Here are the basal-plane Drude plasma energy and mean nearest-neighbour distance I got for 9 crystals of two elements. All values were calculated in the unnamed code with r2SCAN.

```
crystal           basal-plane Drude plasma energy (eV)  mean nearest-neighbour distance (Å)
W3N2 (R-3m)                                        8.3                               2.1709
In2Ag (P4/mmm)                                     7.7                               2.9031
AgRh (P3m1)                                        6.2                               2.6909
Ag2F (CdI2 type)                                   5.6                               2.4646
YGa2 (P6/mmm)                                      5.0                               2.6652
Ti2N (CdI2 type)                                   3.8                               2.0894
TiH2 (I4/mmm)                                      3.2                               1.9079
AgO (P4_2/mmc)                                     2.9                               2.1307
Ti3N2 (R-3m)                                       2.4                               2.0889
```

Crystals with a higher basal-plane Drude plasma energy mostly had a larger mean nearest-neighbour distance as well. This did not hold for W3N2 compared with AgRh. With a higher basal-plane Drude plasma energy of 8.3 eV against 6.2 eV, W3N2 still had a smaller mean nearest-neighbour distance, 2.1709 Å against 2.6909 Å. Taking only the 3 crystals that contain titanium, I got a mean basal-plane Drude plasma energy of 3.1 eV. The others gave a mean of 6.0 eV.